We list 6 crystals that contain iridium in the table below. Each row shows the volume per atom, minimum optical phonon frequency and Young's modulus of one crystal. These values were computed with PET-OMat-S in UPET 0.3.1.

| crystal | structure | volume per atom (Å³) | min. optical phonon at Γ (cm⁻¹) | Young's modulus (GPa) |
|---|---|---|---|---|
| MnIrB4 | Pmm2 | 8.59 | 171.4 | 376.7 |
| NbV2IrO8 | C2/m | 11.02 | −196.8 | 249.7 |
| Co3Ir | Cu3Au type | 11.84 | 134.4 | 238.4 |
| MnAl5Co2PtIr | Pm | 12.81 | 101.6 | 215.9 |
| Mn3AuIrMo3 | Pm | 13.85 | 77.6 | 245.2 |
| Pd2Ir | Cmmm | 14.96 | 104.9 | 217.9 |

The highest Young's modulus belongs to MnIrB4. The lowest Young's modulus belongs to MnAl5Co2PtIr. As a rule, a higher Young's modulus goes with a smaller volume per atom in this table. Mn3AuIrMo3 and Co3Ir go against this tendency. The Young's modulus of Mn3AuIrMo3 is higher, at 245.2 GPa against 238.4 GPa. Yet its volume per atom is larger, at 13.85 Å³ against 11.84 Å³. The Young's modulus is almost equal for NbV2IrO8 (249.7 GPa) and Mn3AuIrMo3 (245.2 GPa). The volume per atom is not. It is 11.02 Å³ for NbV2IrO8 and 13.85 Å³ for Mn3AuIrMo3.

In the table, a negative phonon frequency stands for an imaginary frequency. An imaginary frequency means that the structure is not stable in this form.